# Computed mean nearest-neighbour distance and ionisation energy of single layers

The table lists mean nearest-neighbour distance and ionisation energy for 16 single layers. All values were calculated with PBE+D3 in CP2K 2026.2.

```
crystal,mean nearest-neighbour distance (Å),ionisation energy (eV)
GeC,1.8694,4.46
AlClO,2.0158,7.85
CdPbO2,2.2635,3.98
GaP,2.2645,5.38
BaSnF4,2.3705,5.59
GaSe,2.4648,5.76
MgZnCl4,2.4940,8.01
As,2.4984,4.14
Mg2ZnCl6,2.5130,8.21
GeSe2,2.5946,6.10
SnS2,2.6118,7.09
Sb4Se5S,2.6381,5.87
InSe,2.6766,5.96
InBiSe3,2.7906,5.77
BiSbSe3,2.8605,5.65
BiSbTe2Se,3.0152,5.22
```

- The ionisation energy ranges from 3.98 eV for CdPbO2 to 8.21 eV for Mg2ZnCl6.
- The ionisation energy does not follow the mean nearest-neighbour distance in any clear way here.
- Averaged over the 3 crystals that contain chlorine, the ionisation energy is 8.02 eV. Averaged over the others, it is 5.46 eV.